Using MACE 0.3.16 with MACE-MPA-0+D3(BJ), the density and volume per atom were calculated for 10 crystals that contain tellurium. The table shows the results. One column is not a calculated result: the mean atomic mass, which is fixed by the formula.

| crystal | structure | density (g/cm³) | volume per atom (Å³) | mean atomic mass (u) |
|---|---|---|---|---|
| Sb4Te3S3 | C2/m | 5.601 | 28.64 | 97 |
| Ga3InTeS3 | P3m1 | 4.503 | 25.25 | 68 |
| Ga3InTeSe3 | P3m1 | 5.289 | 27.02 | 86 |
| InTe | R3m | 5.713 | 35.23 | 121 |
| BiSbTe2Se | R3m | 7.123 | 31.00 | 133 |
| ZnCdTe2 | R3m | 5.656 | 31.78 | 108 |
| WTeS | P6_3mc | 8.986 | 21.16 | 114 |
| BiSb3Te3Se3 | R3m | 6.755 | 29.35 | 119 |
| MgTe | rock salt | 4.968 | 25.39 | 76 |
| TeF4 | P2_12_12_1 | 4.202 | 16.09 | 41 |

Of all the crystals listed, WTeS has the highest density (8.986 g/cm³) and TeF4 the lowest (4.202 g/cm³). On the whole, the mean atomic mass is higher where the density is higher. WTeS goes against this tendency. Its density is higher than that of InTe (8.986 g/cm³ against 5.713 g/cm³), yet its mean atomic mass, 114 u, is lower than the 121 u of InTe. Density is mean atomic mass over volume per atom. So even though InTe has heavier atoms than WTeS, their larger volume, 35.23 Å³ per atom against 21.16 Å³, makes it the less dense of the two.